## Calculated density and maximum atomic spin moment of crystals that contain vanadium

This table covers 15 crystals that contain vanadium. For each, it gives the density and maximum atomic spin moment, calculated with HSE06 in the unnamed code.

| crystal | structure | density (g/cm³) | max. spin moment of an atom (μB) |
|---|---|---|---|
| V2Co4Si3Ge | Amm2 | 6.4 | 2.331 |
| VPt | CsCl type | 13.3 | 2.328 |
| HfV3Co4 | Im-3m | 8.8 | 1.695 |
| VSnO2 | R-3m | 6.2 | 1.694 |
| NbVO4 | Pmn2_1 | 4.7 | 1.616 |
| V3GeS8 | Immm | 3.6 | 1.602 |
| VO2 | rutile | 4.7 | 0.891 |
| MgVN2 | P3m1 | 4.1 | 0.867 |
| VSnO4 | Pmn2_1 | 5.3 | 0.845 |
| TiVO4 | Pmn2_1 | 4.1 | 0.841 |
| ZrVO4 | Pc | 5.4 | 0.836 |
| ZrTiV2O8 | P1 | 4.9 | 0.831 |
| TiVO4 | P2_12_12_1 | 4.3 | 0.818 |
| MgVO3 | Cmcm | 3.0 | 0.784 |
| V2CuO6 | P-1 | 3.7 | 0.769 |

The maximum atomic spin moment largely follows the density. Crystals with a higher density mostly show a larger maximum atomic spin moment. ZrTiV2O8 and V3GeS8 go against this trend. The density of ZrTiV2O8 is higher (4.9 g/cm³ against 3.6 g/cm³). Yet its maximum atomic spin moment is smaller: 0.831 μB against 1.602 μB. On average, the density is 4.6 g/cm³ for the 10 crystals that contain oxygen. For the rest, it is 7.2 g/cm³.